Crystals that contain phosphorus: effective hole mass, formation energy and volume per atom

This log entry collects the effective hole mass, formation energy and volume per atom of 6 crystals that contain phosphorus, calculated at the PBE+D3(BJ) level in GPAW. Unlike the other columns, the mean atomic mass was not obtained from the calculations. It follows from the formula.

| crystal | mean atomic mass (u) | hole mass (mₑ) | formation energy (eV/atom) | volume per atom (Å³) |
|---|---|---|---|---|
| B4PN3 (P-6m2) | 14.5 | 0.07 | −0.22 | 10.621 |
| SbPO4 (P2_1/m) | 36.1 | 0.88 | −1.86 | 13.705 |
| ZnPS3 (C2/m) | 38.5 | 0.63 | −0.52 | 19.305 |
| TiPBr (P3m1) | 52.9 | 1.20 | −0.90 | 20.749 |
| AlPSe2S2 (P-4) | 46.7 | 0.96 | −0.50 | 24.770 |
| AgSbP2Se6 (C2) | 76.5 | 0.74 | −0.12 | 24.962 |

As a rule, though with exceptions, the mean atomic mass is higher in crystals whose volume per atom is larger. Not every pair follows the tendency. The volume per atom of AlPSe2S2 is larger than that of TiPBr (24.770 Å³ versus 20.749 Å³), while its mean atomic mass of 46.7 u is lower than the 52.9 u of TiPBr. The largest volume per atom in the table belongs to AgSbP2Se6 (24.962 Å³), the smallest volume per atom to B4PN3 (10.621 Å³). A pair worth recording: AlPSe2S2 and AgSbP2Se6, nearly matched in volume per atom (24.770 Å³, 24.962 Å³) but clearly apart in mean atomic mass (46.7 u, 76.5 u).